The following table gives the calculated maximum shift of a host atom, density of states near the Fermi level and outward shift of the neighbours for each of 11 point defects in crystals that contain ruthenium. All values were obtained with r2SCAN in VASP 6.6.1.

```
crystal      crystal structure                                                       defect  max. shift of a host atom (Å)  DOS within 0.4 eV of the Fermi level (states/eV per atom)  mean outward shift of neighbours (Å)
Ir5Ru3                    Amm2                   Ru vacancy (site 1 of 3), cell of 31 atoms                           0.03                                                       0.96                                 -0.02
Al4CuRu                   R-3m                          Cu-on-Ru antisite, cell of 24 atoms                           0.03                                                       0.37                                  0.02
TiAlRu2                 P4/mmm                          Al-on-Ti antisite, cell of 32 atoms                           0.04                                                       0.61                                  0.00
Al4NiRhRu2                Pmm2   Al vacancy (next to 6 Al, 2 Rh and 6 Ru), cell of 31 atoms                           0.07                                                       0.46                                 -0.01
Al4RhRu3                 Im-3m                                 Al vacancy, cell of 31 atoms                           0.08                                                       0.69                                 -0.05
IrRuO4                 P-42_1m          O vacancy (next to 1 Ir and 2 Ru), cell of 23 atoms                           0.11                                                       0.54                                 -0.08
Al4Ir2Ru2Mo               P3m1  Ru-on-Ir antisite (next to 7 Al and 1 Ru), cell of 36 atoms                           0.11                                                       0.70                                  0.00
PtRu2                      R32                                 Pt vacancy, cell of 23 atoms                           0.12                                                       1.06                                 -0.05
RuB2                      Pmmn                           B-on-Ru antisite, cell of 24 atoms                           0.12                                                       0.22                                 -0.07
Ru5Si3                    Pbam         Ru vacancy (next to 8 Ru and 6 Si), cell of 31 atoms                           0.18                                                       0.65                                 -0.01
RuC2                      Pmmn                                 Ru vacancy, cell of 23 atoms                           0.29                                                       0.51                                  0.27
```

No consistent connection between the outward shift of the neighbours and the density of states near the Fermi level can be discerned in these data. Of the crystals in the table, the Ru vacancy in RuC2 has the largest outward shift of the neighbours, at 0.27 Å, and the O vacancy in IrRuO4 the smallest, at -0.08 Å.